The table below lists the volume per atom, elastic constant C12 and elastic constant C11 of 9 crystals that contain germanium, all calculated with PET-OMat-S in UPET 0.3.1.

```
crystal,structure,volume per atom (Å³),C12 (GPa),C11 (GPa)
Ac2ZnGe,Heusler,29.5,32,67.9
Si4GeSn5,R3m,28.2,28,76.5
Ge13Pb3,P3m1,27.4,30,79.1
SiGe,R3,21.9,44,146.2
Cu2GeAsP,P4mm,18.0,47,83.7
MnNiRhGe,F-43m,13.2,189,125.5
ZrVCo6Ge5,P-6m2,13.1,110,285.2
MnCoNiGe,F-43m,12.0,168,151.7
Co5Ni3SiGe3,P3m1,11.5,224,279.3
```

The largest volume per atom we found belongs to Ac2ZnGe, at 29.5 Å³. The smallest belongs to Co5Ni3SiGe3, at 11.5 Å³. When we compare the volume per atom with the elastic constant C11, we see that a larger volume per atom usually comes with a lower elastic constant C11. This does not hold for SiGe and Cu2GeAsP, though: the volume per atom of SiGe is larger (21.9 Å³ compared with 18.0 Å³), yet its elastic constant C11 is higher than that of Cu2GeAsP (146.2 GPa compared with 83.7 GPa).